# Results for point defects in crystals that contain nitrogen, maximum shift of a host atom and density of states near the Fermi level

With PBE in Quantum ESPRESSO 7.5, the maximum shift of a host atom and density of states near the Fermi level were calculated for 17 point defects in crystals that contain nitrogen. The results are listed in the table.

| crystal | crystal structure | defect | max. shift of a host atom (Å) | DOS within 0.4 eV of the Fermi level (states/eV per atom) |
|---|---|---|---|---|
| Ga4P3N | P-43m | Cu interstitial, cell of 33 atoms | 0.15 | 0.09 |
| Hf3CN2 | P-3m1 | Hf vacancy (next to 3 C and 3 N), +0.8% biaxial strain in the (0001) plane, cell of 23 atoms | 0.13 | 0.16 |
| NbN | NiAs type | H interstitial, cell of 37 atoms | 0.06 | 0.18 |
| Ti4C3N | R-3m | N-on-C antisite (site 1 of 2), cell of 32 atoms | 0.02 | 0.25 |
| Ti2CN | R-3m | Ti vacancy (next to 3 C and 3 N), cell of 31 atoms | 0.11 | 0.26 |
| Hf4TiCN4 | R3m | C interstitial, cell of 31 atoms | 1.29 | 0.28 |
| TiNbCN | R3m | Nb vacancy, cell of 27 atoms | 0.14 | 0.30 |
| ZrN | I4/mmm | H interstitial, −3% biaxial strain in the (001) plane, cell of 33 atoms | 0.13 | 0.30 |
| ZrHf3N4 | Pm-3m | Zr-on-Hf antisite, cell of 32 atoms | 0.04 | 0.31 |
| Hf2Ti3C2N3 | R3m | Ti vacancy (site 3 of 3), cell of 39 atoms | 0.12 | 0.32 |
| Hf3TiN4 | Pm-3m | H interstitial, cell of 33 atoms | 0.16 | 0.36 |
| TaMoN2 | P-3m1 | C interstitial, cell of 37 atoms | 0.88 | 0.36 |
| ZrTi2N3 | P-3m1 | Zr-on-Ti antisite, cell of 24 atoms | 0.06 | 0.38 |
| MoN | P6_3/mmc | Mo vacancy (site 1 of 2), cell of 31 atoms | 0.18 | 0.41 |
| WMoN2 | P6_3/mmc | Mo-on-W antisite, cell of 32 atoms | 0.01 | 0.42 |
| Ti2N | I4_1/amd | H interstitial, cell of 31 atoms | 0.02 | 0.50 |
| Ti2AlN | P6_3/mmc | N vacancy, cell of 31 atoms | 0.06 | 0.56 |

For these crystals, the maximum shift of a host atom cannot be told from the density of states near the Fermi level. No clear relation is found. The maximum shift of a host atom ranges from 0.01 Å for the Mo-on-W antisite in WMoN2 to 1.29 Å for the C interstitial in Hf4TiCN4.